## The work function and maximum atomic spin moment of single layers

The table lists the work function and maximum atomic spin moment of 6 single layers. All values were calculated with LDA in CP2K. A separate method, PBEsol, was used earlier to relax the structures.

```
crystal   work function (eV)  max. spin moment of an atom (μB)
CrAlP2S6               4.386                               2.0
TiPS4                  5.055                               0.4
TiBr3                  5.218                               1.1
CrAsS4                 5.784                               2.3
CrSbS4                 6.076                               2.8
MnAlP2S6               4.142                               4.2
```

The maximum atomic spin moment ranges from 0.4 μB for TiPS4 to 4.2 μB for MnAlP2S6. A clear link between work function and maximum atomic spin moment is not seen here.